# Values of change in volume per atom and distance to the site's neighbours in point defects in crystals that contain silicon

For 7 point defects in crystals that contain silicon, the table reports the change in volume per atom and distance to the site's neighbours as calculated with PBE in the unnamed plane-wave code.

| crystal | crystal structure | defect | change in volume (%) | mean distance to neighbours (Å) |
|---|---|---|---|---|
| LiRh2Si2 | P4/mbm | Sb-doped, cell of 30 atoms | 2.934 | 2.7279 |
| SiGe11 | Cm | Sb-doped, cell of 24 atoms | 3.316 | 2.6727 |
| TaSi2 | Fddd | 12.5% Zr | 1.157 | 2.9067 |
| Si2Ge3Sn | Cm | Ga-doped, cell of 36 atoms | -0.018 | 2.5020 |
| Mg2HfSiO6 | R3 | Sb-doped, cell of 40 atoms | 0.593 | 2.1527 |
| ZrSi2Ge2SnN8 | Pm | B-doped, cell of 42 atoms | -2.476 | 1.6371 |
| CoSi | P2_13 | Mn-doped, cell of 32 atoms | 0.534 | 2.5451 |

In most pairs of crystals, the one with the larger change in volume per atom also has the larger distance to the site's neighbours. Compared with TaSi2 with 12.5% Zr, Sb-doped SiGe11 has a larger change in volume per atom (3.316 % against 1.157 %) and still a distance to the site's neighbours that is smaller (2.6727 Å against 2.9067 Å).